Here you find 8 point defects in crystals that contain indium, each with its defect formation energy and maximum gap near the Fermi level. These numbers come from PBEsol calculations run in Quantum ESPRESSO.

| crystal | crystal structure | defect | defect formation energy (eV) | max. gap near the Fermi level (eV) |
|---|---|---|---|---|
| Ga2InN3 | P3m1 | N vacancy (site 3 of 6), cell of 35 atoms | 1.49 | 0.71 |
| Ga2In4Se5S | – | Ga-on-In antisite (site 2 of 4), sheet, cell of 36 atoms | -0.15 | 1.67 |
| ScGa2InO6 | R3 | Ga vacancy (site 2 of 2), cell of 39 atoms | 9.11 | 2.82 |
| LiInO2 | I4_1/amd | O vacancy, +1.2% biaxial strain in the (001) plane, cell of 31 atoms | 3.98 | 0.69 |
| ScInCu2O4 | P-3m1 | O vacancy (site 2 of 2), cell of 31 atoms | 3.99 | 1.41 |
| InBr | Cmcm | Li interstitial, cell of 25 atoms | -0.37 | 0.52 |
| GaIn3Cu4O8 | P-3m1 | Cu vacancy (site 2 of 2), cell of 47 atoms | 1.12 | 0.35 |
| ScAl2InO6 | R3 | In-on-Sc antisite, cell of 40 atoms | 5.07 | 3.28 |

The maximum gap near the Fermi level is largest for the In-on-Sc antisite in ScAl2InO6 (3.28 eV) and smallest for the Cu vacancy in GaIn3Cu4O8 (0.35 eV). Crystals with a larger maximum gap near the Fermi level mostly have a higher defect formation energy as well. The Ga-on-In antisite in Ga2In4Se5S and the O vacancy in LiInO2 go against this tendency. With a maximum gap near the Fermi level of 1.67 eV, the Ga-on-In antisite in Ga2In4Se5S is above the O vacancy in LiInO2 (0.69 eV), while the defect formation energy of the Ga-on-In antisite in Ga2In4Se5S, -0.15 eV, is lower than that of the O vacancy in LiInO2, 3.98 eV. The mean maximum gap near the Fermi level is 2.50 eV for the 3 crystals that contain scandium and 0.79 eV for all others.

Each defect is neutral, and its energy assumes that atoms are exchanged with the pure elements.